### Maximum gap near the Fermi level and defect formation energy in a set of point defects in crystals that contain chlorine

The table below lists the maximum gap near the Fermi level and defect formation energy of 6 point defects in crystals that contain chlorine, all calculated with r2SCAN+D3(BJ) in GPAW.

```
crystal  crystal structure                                      defect  max. gap near the Fermi level (eV)  defect formation energy (eV)
ScAlCl6                 R3         Al-on-Sc antisite, cell of 32 atoms                               4.207                          2.70
BeCl2                 Ibam           Be interstitial, cell of 31 atoms                               4.448                          2.91
Mg3ICl5               P31m           Cl interstitial, cell of 28 atoms                               4.131                          1.66
BiClO               P4/nmm                Cl vacancy, cell of 23 atoms                               2.555                          3.84
BiCl                  C2/m  Bi vacancy (3-fold site), cell of 23 atoms                               0.781                         -0.05
Cd2I3Cl               R-3m           Cd interstitial, cell of 25 atoms                               1.324                          1.64
```

Crystals with a higher defect formation energy mostly have a larger maximum gap near the Fermi level as well. Not every pair fits. The Cl vacancy in BiClO has a defect formation energy of 3.84 eV and the Al-on-Sc antisite in ScAlCl6 one of 2.70 eV, so the defect formation energy of the Cl vacancy in BiClO is higher, but the maximum gap near the Fermi level of the Cl vacancy in BiClO is smaller: 2.555 eV, compared with 4.207 eV for the Al-on-Sc antisite in ScAlCl6. The maximum gap near the Fermi level spans from 0.781 eV for the Bi vacancy in BiCl to 4.448 eV for the Be interstitial in BeCl2.

The defects considered here are neutral, with energies given for atoms exchanged with the pure elements.